This entry collects density of states near the Fermi level and Fermi velocity for 11 crystals of two elements. The values come from PBE+SOC calculations carried out in Elk. The geometries come from an earlier relaxation with PBEsol. The mean atomic mass given for each crystal follows from its formula alone.

```
crystal  structure  DOS within 0.2 eV of the Fermi level (states/eV per atom)  mean atomic mass (u)  mean Fermi velocity (×10⁵ m/s)
SrTl     CsCl type                                                       0.56                   146                           7.241
YAu      CsCl type                                                       0.59                   143                           5.740
LaAg     CsCl type                                                       1.07                   123                           4.618
SrCd     CsCl type                                                       0.69                   100                           5.663
YCu      CsCl type                                                       0.58                    76                           5.799
InP      rock salt                                                       0.53                    73                           7.244
MgAg     CsCl type                                                       0.28                    66                          12.671
MoSi          Cmmm                                                       0.71                    62                           6.616
YMg      CsCl type                                                       1.25                    57                           3.010
AlGe          Cmmm                                                       0.43                    50                          13.773
NiSi2     fluorite                                                       0.29                    38                           6.646
```

The highest density of states near the Fermi level here belongs to YMg (1.25 states/eV per atom), and the lowest to MgAg (0.28 states/eV per atom). The density of states near the Fermi level and the Fermi velocity tend to move in opposite directions across the table. InP and NiSi2 run against this trend. The Fermi velocity of InP is higher (7.244 ×10⁵ m/s versus 6.646 ×10⁵ m/s), while its density of states near the Fermi level is higher (0.53 states/eV per atom versus 0.29 states/eV per atom).